Listed here are density of states near the Fermi level and work function for 15 films with (100) faces. The values were obtained from calculations with PW91 in SIESTA 5.4.2. The calculations were performed on structures relaxed in advance with PBEsol.

| crystal | crystal structure | film | DOS within 0.2 eV of the Fermi level (states/eV per atom) | work function (eV) |
|---|---|---|---|---|
| NbIrSi(100) | Pnma | 6.4 Å | 0.539 | 4.626 |
| CuAu3Sn4(100) | C2/m | 16.2 Å | 0.431 | 4.179 |
| CaGa(100) | Cmcm | 5.9 Å | 0.397 | 2.116 |
| FeNi3(100) | I4/mmm | 3.5 Å | 1.169 | 4.506 |
| InNi2Bi(100) | Pmn2_1 | 8.1 Å | 0.672 | 4.084 |
| V2Ga5(100) | P4/mbm | 13.3 Å | 0.652 | 4.085 |
| Si3C(100) | Pmn2_1 | 5.0 Å | 0.179 | 4.383 |
| SrSnP(100) | P4/nmm | 4.3 Å | 0.346 | 3.121 |
| WP2(100) | C2/m | 14.8 Å | 0.400 | 4.544 |
| BaRh2AsP(100) | I4mm | 7.9 Å | 0.340 | 3.521 |
| HfCo2Si2(100) | I4/mmm | 7.4 Å | 0.969 | 4.344 |
| Pd2SiGe(100) | P2_1 | 9.9 Å | 0.341 | 4.461 |
| NiCu2Sn(100) | Pmmn | 8.6 Å | 0.492 | 4.548 |
| KMnCoAs2(100) | I-4m2 | 5.7 Å | 0.486 | 3.055 |
| Nb2AsP(100) | Imm2 | 6.7 Å | 0.652 | 4.383 |

No clear relation between the density of states near the Fermi level and the work function is seen in this table. The crystals CaGa(100) and WP2(100) have nearly the same density of states near the Fermi level (0.397 states/eV per atom and 0.400 states/eV per atom) but clearly different values of work function (2.116 eV and 4.544 eV).